This table gives the minimum direct gaps of 14 crystals that contain sodium. The values are results of calculations with PBEsol in GPAW. The mean atomic mass depends only on the formula. It is therefore not an outcome of the calculations.

```
crystal	minimum direct gap (eV)	mean atomic mass (u)
Na3YCl6 (R-3)	5.37	37
Na2MgCl4 (Pbam)	4.95	30
NaPCO (R3m)	3.21	20
NaHO (P2_1/m)	2.97	13
Na4AgCl5 (Immm)	2.93	38
Na2MgGeO4 (C2/m)	2.80	26
Na6LiAgS4 (C2/m)	2.57	32
NaLiAl2Se4 (C222_1)	2.53	50
RbK3Na4S4 (P-43m)	2.24	35
NaTi2BiO6 (I-42m)	2.19	42
NaBiS2 (P-6m2)	1.71	74
NaAlCd2Te4 (I-42m)	1.17	98
Na2HgSnSe3S (Cm)	0.66	79
KNa4LiSb2 (R-3m)	0.52	48
```

At the top of the range lies Na3YCl6, with a minimum direct gap of 5.37 eV. At the bottom lies KNa4LiSb2, with 0.52 eV. On the whole, the mean atomic mass is lower where the minimum direct gap is larger. This is a tendency, not a law. Not every pair follows this. Na3YCl6 has a minimum direct gap of 5.37 eV, and Na2MgGeO4 one of 2.80 eV. The mean atomic mass of Na3YCl6 is higher, however, at 37 u compared with 26 u. Of the crystals listed, 3 contain chlorine. Their mean minimum direct gap is 4.42 eV. The mean for the remainder is 2.05 eV.